For 6 crystals that contain platinum, the volume per atom, density and minimum direct gap were calculated with optB86b-vdW in VASP 6.6.1. The results follow. Unlike the other columns, the mean atomic mass requires no calculation, only the formula.

| crystal | volume per atom (Å³) | density (g/cm³) | mean atomic mass (u) | minimum direct gap (eV) |
|---|---|---|---|---|
| PtSeS (P3m1) | 20.5 | 8.27 | 102.04 | 0.7 |
| PtSnSe2S2 (Pm) | 22.0 | 6.73 | 89.31 | 0.8 |
| PtS2 (CdI2 type) | 18.2 | 7.88 | 86.40 | 0.7 |
| ZrPtSe2S2 (Pm) | 21.7 | 6.49 | 84.73 | 0.6 |
| HfPtS4 (P2/m) | 20.3 | 6.83 | 83.64 | 0.9 |
| TiPtSe2S2 (Pm) | 20.3 | 6.35 | 77.50 | 0.6 |

At the two ends of the range in density stand PtSeS, with 8.27 g/cm³, and TiPtSe2S2, with 6.35 g/cm³. A higher density generally goes with a higher mean atomic mass. An exception is PtS2. With a higher density than PtSnSe2S2 (7.88 g/cm³ and 6.73 g/cm³), it has the lower mean atomic mass (86.40 u and 89.31 u). The lower density of PtSnSe2S2 follows from the room its atoms occupy, 22.0 Å³ per atom against 18.2 Å³ for PtS2. This outweighs their greater mass, since density is mean atomic mass divided by volume per atom.